# Calculated minimum direct gaps of crystals of three elements

Below are calculated values of the minimum direct gaps for 8 crystals of three elements. The method is rSCAN, and the program is VASP 6.6.1. Before these calculations, the structures were relaxed with PBE. The mean atomic mass depends only on the formula, not on the calculations.

| crystal | structure | minimum direct gap (eV) | mean atomic mass (u) |
|---|---|---|---|
| Ge2N2O | Cmc2_1 | 3.1 | 37.9 |
| CaSnO3 | cubic perovskite | 3.1 | 41.4 |
| MgZn5S6 | Cm | 2.7 | 45.3 |
| GeSnO3 | Amm2 | 2.7 | 47.9 |
| MgZn5Se6 | Cm | 1.9 | 68.8 |
| MgZn5Te6 | Cm | 1.7 | 93.1 |
| RbAgI2 | P-3m1 | 2.8 | 111.8 |
| CdPbSe2 | P3m1 | 1.8 | 119.4 |

The table shows an inverse link. A larger minimum direct gap mostly comes with a lower mean atomic mass. RbAgI2 does not fit the pattern when set beside MgZn5Se6. Its minimum direct gap is larger (2.8 eV against 1.9 eV). Its mean atomic mass is higher (111.8 u against 68.8 u).